### A computational survey of product of resistivity and mean free path, density of states near the Fermi level and Drude plasma energy in crystals with the bcc structure

The table gives the product of resistivity and mean free path, density of states near the Fermi level and Drude plasma energy of 10 crystals with the bcc structure, all of which I computed at the PBE level using FLEUR MaX-R8.1. The geometries come from an earlier relaxation with PBEsol, not from the method used for the properties.

| crystal | resistivity × mean free path (×10⁻¹⁶ Ω m²) | DOS within 0.2 eV of the Fermi level (states/eV per atom) | Drude plasma energy (eV) |
|---|---|---|---|
| Hf | 5.3 | 1.76 | 6.7 |
| Fe | 5.1 | 0.94 | 7.0 |
| Ta | 4.1 | 1.31 | 9.1 |
| Ti | 4.6 | 2.17 | 6.2 |
| Nb | 3.8 | 1.47 | 9.4 |
| V | 3.4 | 1.72 | 8.4 |
| Ba | 22.4 | 1.24 | 3.1 |
| Mo | 5.8 | 0.62 | 8.8 |
| Na | 14.0 | 0.45 | 6.0 |
| Rb | 24.7 | 0.89 | 3.8 |

The Drude plasma energy ranges from 3.1 eV for Ba to 9.4 eV for Nb. A higher Drude plasma energy mostly goes along with a smaller product of resistivity and mean free path in this set. An exception is found for Mo and Ti: the Drude plasma energy of Mo is higher (8.8 eV against 6.2 eV), yet its product of resistivity and mean free path is larger (5.8 ×10⁻¹⁶ Ω m² against 4.6 ×10⁻¹⁶ Ω m²).